The table summarizes the mean nearest-neighbour distance, density and formation energy computed for 19 crystals of three elements, using the r2SCAN method as implemented in VASP. The mean atomic mass is not a calculated result but follows directly from the chemical formula.

```json
[
  {"crystal": "FeSnPb", "structure": "Ima2", "mean nearest-neighbour distance (Å)": 2.833, "density (g/cm³)": 9.8, "formation energy (eV/atom)": 0.23, "mean atomic mass (u)": 127.25},
  {"crystal": "Nb4As3P", "structure": "C2", "mean nearest-neighbour distance (Å)": 2.585, "density (g/cm³)": 7.6, "formation energy (eV/atom)": -0.87, "mean atomic mass (u)": 78.42},
  {"crystal": "Zn3Cu2O5", "structure": "Imm2", "mean nearest-neighbour distance (Å)": 1.952, "density (g/cm³)": 5.7, "formation energy (eV/atom)": -1.19, "mean atomic mass (u)": 40.32},
  {"crystal": "Ru2SiGe", "structure": "R-3m", "mean nearest-neighbour distance (Å)": 2.520, "density (g/cm³)": 9.6, "formation energy (eV/atom)": -0.42, "mean atomic mass (u)": 75.71},
  {"crystal": "GaSnH5", "structure": "Immm", "mean nearest-neighbour distance (Å)": 1.811, "density (g/cm³)": 3.9, "formation energy (eV/atom)": 0.35, "mean atomic mass (u)": 27.64},
  {"crystal": "LaAlO3", "structure": "Imma", "mean nearest-neighbour distance (Å)": 2.020, "density (g/cm³)": 6.5, "formation energy (eV/atom)": -3.69, "mean atomic mass (u)": 42.78},
  {"crystal": "ScAlO3", "structure": "Cm", "mean nearest-neighbour distance (Å)": 1.887, "density (g/cm³)": 3.7, "formation energy (eV/atom)": -3.48, "mean atomic mass (u)": 23.99},
  {"crystal": "YAgSe2", "structure": "P2_12_12_1", "mean nearest-neighbour distance (Å)": 2.750, "density (g/cm³)": 5.9, "formation energy (eV/atom)": -1.44, "mean atomic mass (u)": 88.68},
  {"crystal": "TaNb5O15", "structure": "P1", "mean nearest-neighbour distance (Å)": 1.919, "density (g/cm³)": 5.4, "formation energy (eV/atom)": -2.92, "mean atomic mass (u)": 42.16},
  {"crystal": "Al2GaSb3", "structure": "Cc", "mean nearest-neighbour distance (Å)": 2.662, "density (g/cm³)": 4.6, "formation energy (eV/atom)": -0.24, "mean atomic mass (u)": 81.49},
  {"crystal": "La3Te2S", "structure": "I4/mmm", "mean nearest-neighbour distance (Å)": 2.996, "density (g/cm³)": 6.2, "formation energy (eV/atom)": -1.99, "mean atomic mass (u)": 117.33},
  {"crystal": "ZrNiO3", "structure": "R3c", "mean nearest-neighbour distance (Å)": 2.042, "density (g/cm³)": 5.8, "formation energy (eV/atom)": -2.69, "mean atomic mass (u)": 39.58},
  {"crystal": "AlIn2As3", "structure": "Pm", "mean nearest-neighbour distance (Å)": 2.534, "density (g/cm³)": 5.0, "formation energy (eV/atom)": -0.46, "mean atomic mass (u)": 80.23},
  {"crystal": "Ta5WN6", "structure": "Pmm2", "mean nearest-neighbour distance (Å)": 2.214, "density (g/cm³)": 15.1, "formation energy (eV/atom)": -1.16, "mean atomic mass (u)": 97.72},
  {"crystal": "Si7Sn3C2", "structure": "Cm", "mean nearest-neighbour distance (Å)": 2.148, "density (g/cm³)": 4.4, "formation energy (eV/atom)": 0.39, "mean atomic mass (u)": 48.06},
  {"crystal": "Si3Sn3P8", "structure": "Pm", "mean nearest-neighbour distance (Å)": 2.311, "density (g/cm³)": 3.5, "formation energy (eV/atom)": 0.11, "mean atomic mass (u)": 49.16},
  {"crystal": "W2SiGe", "structure": "Pmm2", "mean nearest-neighbour distance (Å)": 2.523, "density (g/cm³)": 12.7, "formation energy (eV/atom)": 0.12, "mean atomic mass (u)": 117.10},
  {"crystal": "TaNbW12", "structure": "Cmmm", "mean nearest-neighbour distance (Å)": 2.741, "density (g/cm³)": 18.1, "formation energy (eV/atom)": -0.03, "mean atomic mass (u)": 177.14},
  {"crystal": "SrFe2As2", "structure": "I4/mmm", "mean nearest-neighbour distance (Å)": 2.487, "density (g/cm³)": 6.4, "formation energy (eV/atom)": -0.43, "mean atomic mass (u)": 69.83}
]
```

Crystals with a higher density tend to show a higher mean atomic mass as well. One counterexample is found in LaAlO3, whose density is higher than that of Al2GaSb3 (6.5 g/cm³ against 4.6 g/cm³) while its mean atomic mass is lower (42.78 u against 81.49 u). More room per atom (29.32 Å³ against 10.88 Å³) explains why Al2GaSb3 is less dense than LaAlO3, in spite of the heavier atoms of Al2GaSb3. The highest density is found for TaNbW12 (18.1 g/cm³), the lowest for Si3Sn3P8 (3.5 g/cm³). The mean density is 15.3 g/cm³ for the 3 members that contain tungsten and 5.9 g/cm³ for the remainder of the set.